### Computed values of net spin moments per atom for crystals that contain lithium

The following values of net spin moments per atom were obtained from HSE06 calculations in VASP for 11 crystals that contain lithium. Before these calculations, the structures were relaxed with PBEsol. The mean atomic masses are obtained from the formulas, not from the calculations.

```json
[
  {"crystal": "Li2MnAlO4", "structure": "Pmn2_1", "net moment per atom (μB)": 0.50, "mean atomic mass (u)": 20.0},
  {"crystal": "Li2FeO3", "structure": "C2/m", "net moment per atom (μB)": 0.33, "mean atomic mass (u)": 19.6},
  {"crystal": "LiVCuO4", "structure": "Imma", "net moment per atom (μB)": 0.14, "mean atomic mass (u)": 26.5},
  {"crystal": "Li2AlFeO4", "structure": "Pmn2_1", "net moment per atom (μB)": 0.62, "mean atomic mass (u)": 20.1},
  {"crystal": "LiCo3O6", "structure": "C2/m", "net moment per atom (μB)": 0.20, "mean atomic mass (u)": 28.0},
  {"crystal": "Li2Mn3Te4", "structure": "Cm", "net moment per atom (μB)": 1.67, "mean atomic mass (u)": 76.6},
  {"crystal": "LiMnS2", "structure": "C2/m", "net moment per atom (μB)": 0.00, "mean atomic mass (u)": 31.5},
  {"crystal": "LiVS2", "structure": "C2/m", "net moment per atom (μB)": 0.00, "mean atomic mass (u)": 30.5},
  {"crystal": "Li3Co2NiO6", "structure": "C2/m", "net moment per atom (μB)": 0.08, "mean atomic mass (u)": 24.4},
  {"crystal": "LiCr4SbO8", "structure": "I-4m2", "net moment per atom (μB)": 0.00, "mean atomic mass (u)": 33.2},
  {"crystal": "NaLiMn3Te4", "structure": "Cm", "net moment per atom (μB)": 1.67, "mean atomic mass (u)": 78.3}
]
```

There is no clear tendency linking the mean atomic mass to the net spin moment per atom here. Among the crystals listed, 4 contain manganese. Their mean net spin moment per atom is 0.96 μB, compared with 0.20 μB for the rest.